### Table of substitution energy and maximum atomic spin moment for point defects in crystals that contain bromine

The values below are calculated, not measured. They give the substitution energy and maximum atomic spin moment of 10 point defects in crystals that contain bromine, from PBE+D3(BJ) runs in VASP 6.6.1.

| crystal | crystal structure | defect | substitution energy (eV) | max. spin moment of an atom (μB) |
|---|---|---|---|---|
| BeBr2 | Ibam | Ag-doped, cell of 30 atoms | 3.087 | 0.25 |
| SnPb2I4Br2 | P3m1 | Te-doped, cell of 36 atoms | 2.455 | 0.27 |
| ZrHfBr8 | P2 | S-doped, cell of 40 atoms | 2.368 | 0.47 |
| TiBr3 | P6_3/mcm | Sn-doped, cell of 24 atoms | 2.045 | 0.08 |
| CdHgI2Br2 | P-4m2 | S-doped, cell of 24 atoms | 1.956 | 0.44 |
| MgCdI2Br2 | Pmm2 | S-doped, cell of 24 atoms | 1.894 | 0.44 |
| LaBr2 | P6_3/mmc | Ti-doped, cell of 24 atoms | 1.804 | 1.40 |
| BiSBr | Pnma | Cd-doped, cell of 24 atoms | 1.407 | 0.30 |
| SbBr3 | R-3 | Sn-doped, cell of 32 atoms | −0.063 | 0.26 |
| VPBr | P6_3mc | Cl-doped, cell of 24 atoms | −0.377 | 0.35 |

For these crystals, the substitution energy and the maximum atomic spin moment do not seem to be related. The substitution energy ranges from −0.377 eV for Cl-doped VPBr to 3.087 eV for Ag-doped BeBr2. These are neutral defects. The energies are given for atoms exchanged with the pure elements.